**Crystals of two elements: volume per atom and density**

The volume per atom and density shown below were not measured but calculated, with PBEsol in ABINIT, for 8 crystals of two elements. One column needs no calculation at all: the mean atomic mass comes straight from the formula of each crystal.

```
crystal   structure  volume per atom (Å³)  density (g/cm³)  mean atomic mass (u)
TiB2         P6/mmm                  8.40              4.6                    23
MnO       rock salt                 10.31              5.7                    35
RuB2           Pmmn                  8.85              7.7                    41
Ni3Si    Cu3Au type                 10.37              8.2                    51
WB2          P6/mmm                  8.70             13.1                    68
Ta2N      CdI2 type                 13.23             15.7                   125
CoIr        WC type                 12.48             16.7                   126
TaRu         P4/mmm                 15.46             15.1                   141
```

The volume per atom and the mean atomic mass generally go up together here: where the volume per atom is larger, the mean atomic mass is usually higher too. We should not expect the rule to hold for every pair. For MnO and WB2, the volume per atom values are 10.31 Å³ and 8.70 Å³, so MnO has the larger one, but the mean atomic mass values are 35 u and 68 u, and the mean atomic mass of MnO is lower. Reading down the column, we find that the volume per atom is largest for TaRu, at 15.46 Å³, and smallest for TiB2, at 8.40 Å³. The mean volume per atom is 8.65 Å³ for the 3 crystals that contain boron and 12.37 Å³ for the crystals that remain.